### Calculated band gap and effective hole mass of crystals of space group Pm

We calculate the band gap and effective hole mass of 7 crystals of space group Pm with PBE+D3(BJ), using CP2K 2026.2, and collect the results in the table below.

```
crystal        band gap (eV)  hole mass (mₑ)
SiGeSn2O8                1.1           1.771
Mg2GeSnO4                1.4           1.027
Bi4S4ICl3                1.5           0.699
Bi4Sb4Te5SeS6            0.5           0.235
Al3InAs2P2               1.0           0.227
Zn4Te2SeS                0.3           0.215
GaInSe2                  0.4           0.137
```

The band gap spans from 0.3 eV for Zn4Te2SeS to 1.5 eV for Bi4S4ICl3. The effective hole mass and the band gap tend to move together: where the effective hole mass is larger, the band gap is usually larger too.

A comparison of SiGeSn2O8 and Bi4S4ICl3 runs against this tendency. SiGeSn2O8 has the larger effective hole mass of the two (1.771 mₑ against 0.699 mₑ), while its band gap (1.1 eV) is smaller than that of Bi4S4ICl3 (1.5 eV). For the 3 crystals that contain selenium, the mean band gap is 0.4 eV, compared with 1.2 eV for the rest.